Below are densities of 6 crystals that contain antimony, calculated with PBEsol using the unnamed plane-wave code. The mean atomic mass is not a computed result, it follows from the formula.

```
crystal	mean atomic mass (u)	density (g/cm³)
Nb5SbO6 (I4/mmm)	56.86	7.27
Y2BiSb3Br2O8 (I4mm)	64.99	6.69
Al2GaBSb2As2 (Cm)	65.98	4.79
Al5In2Sb6As (Cm)	83.57	4.70
BeSnSb2 (I-42d)	92.81	5.59
In4BiSb3 (I4mm)	129.19	7.66
```

The density ranges from 4.70 g/cm³ for Al5In2Sb6As to 7.66 g/cm³ for In4BiSb3. Here the mean atomic mass and the density look unrelated.